Calculated Poisson's ratio, Debye temperature, shear modulus and formation energy for 10 crystals that contain titanium are given in the table. The calculations used MACE-MPA-0 as implemented in MACE.

| crystal | structure | Poisson's ratio | elastic Debye temperature (K) | shear modulus (GPa) | formation energy (eV/atom) |
|---|---|---|---|---|---|
| TiW2 | CdI2 type | 0.331 | 343.1 | 96 | -0.0805 |
| TiCoMo | Ima2 | 0.375 | 356.6 | 52 | -0.1803 |
| BaTiO3 | cubic perovskite | 0.247 | 590.3 | 105 | -3.2195 |
| TiNb2CN2 | I4/mmm | 0.349 | 558.4 | 96 | -1.0185 |
| TiAlPt2 | P4/mmm | 0.331 | 330.1 | 77 | -0.9774 |
| TiTa2Ru3 | P-3m1 | 0.440 | 196.1 | 27 | -0.4667 |
| Ti3NiPt2Ge3 | I-4m2 | 0.341 | 321.5 | 54 | -0.7657 |
| Ti2TaNbO8 | Pnc2 | 0.339 | 520.8 | 74 | -2.9606 |
| Sr2TiRuO6 | Fm-3m | 0.313 | 503.4 | 69 | -2.6169 |
| Ti5V3Cr16 | P-43m | 0.358 | 426.1 | 58 | -0.0630 |

The shear modulus and the Poisson's ratio broadly move in opposite directions. Crystals with a higher shear modulus mostly have a lower Poisson's ratio. One departure from the trend: TiNb2CN2 has a higher shear modulus than Sr2TiRuO6 (96 GPa versus 69 GPa), while its Poisson's ratio is higher (0.349 versus 0.313). Of the crystals listed, BaTiO3 has the highest shear modulus, at 105 GPa, while TiTa2Ru3 has the lowest, at 27 GPa.